Computed formation energy, effective hole mass and effective electron mass for crystals of space group Fmmm

The table lists the formation energy, effective hole mass and effective electron mass of 8 crystals of space group Fmmm. All values were calculated with PBEsol in VASP 6.6.1.

| crystal | formation energy (eV/atom) | hole mass (mₑ) | electron mass (mₑ) |
|---|---|---|---|
| BaTeSe | -1.2319 | 0.4 | 0.359 |
| Ba2Hf2S3O3 | -2.5918 | 0.7 | 0.274 |
| ZrSi4GeSn2O16 | -2.2836 | 1.6 | 0.327 |
| Ca5Mg3C16 | 0.2643 | 1.8 | 0.475 |
| Ca3Mg5C16 | 0.3541 | 1.3 | 0.460 |
| Rb2Pt3S4 | -0.7418 | 1.0 | 0.839 |
| LaTaN2O | -2.0837 | 0.3 | 0.344 |
| Cs2Pb2I3Br2Cl | -1.2996 | 0.1 | 0.158 |

The formation energy tends to be higher in crystals whose effective electron mass is larger. ZrSi4GeSn2O16 and Cs2Pb2I3Br2Cl go against this tendency. The effective electron mass of ZrSi4GeSn2O16 is larger (0.327 mₑ against 0.158 mₑ), yet its formation energy is lower (-2.2836 eV/atom against -1.2996 eV/atom). The formation energy ranges from -2.5918 eV/atom for Ba2Hf2S3O3 to 0.3541 eV/atom for Ca3Mg5C16. The mean formation energy is -2.3197 eV/atom over the 3 crystals that contain oxygen and -0.5310 eV/atom over the remaining ones.